Calculations with PW91 in SIESTA give the minimum direct gaps of the 13 crystals of three elements listed in the table below. A word on the structures: they were relaxed with r2SCAN before the calculations reported here. Unlike the other columns, the mean atomic mass is not calculated but follows from the formula alone.

| crystal | minimum direct gap (eV) | mean atomic mass (u) |
|---|---|---|
| Y2Ge2O7 (Fd-3m) | 3.454 | 39.6 |
| Sr2Nb2O7 (Cmc2_1) | 2.823 | 43.0 |
| La2Ti2O7 (Fd-3m) | 2.893 | 44.1 |
| Rb2PtC2 (P-3m1) | 1.197 | 78.0 |
| ZrSi3O8 (Cmmm) | 1.698 | 25.3 |
| InHO2 (Pmn2_1) | 1.911 | 37.0 |
| HfTiO4 (Cm) | 3.200 | 48.4 |
| Zr7P4O8 (P-1) | 0.825 | 46.9 |
| LaYO3 (C2/m) | 4.127 | 55.2 |
| In6WO12 (R-3) | 2.153 | 56.0 |
| AlGaS3 (Cc) | 2.308 | 38.6 |
| ZrTi3O8 (Cmmm) | 1.289 | 30.2 |
| Zr3HfO8 (Amm2) | 4.158 | 48.3 |

In this set of crystals, knowing the minimum direct gap tells us little about the mean atomic mass. The two show no clear connection. Of all the crystals in the table, Zr3HfO8 has the largest minimum direct gap, 4.158 eV, and Zr7P4O8 the smallest, 0.825 eV.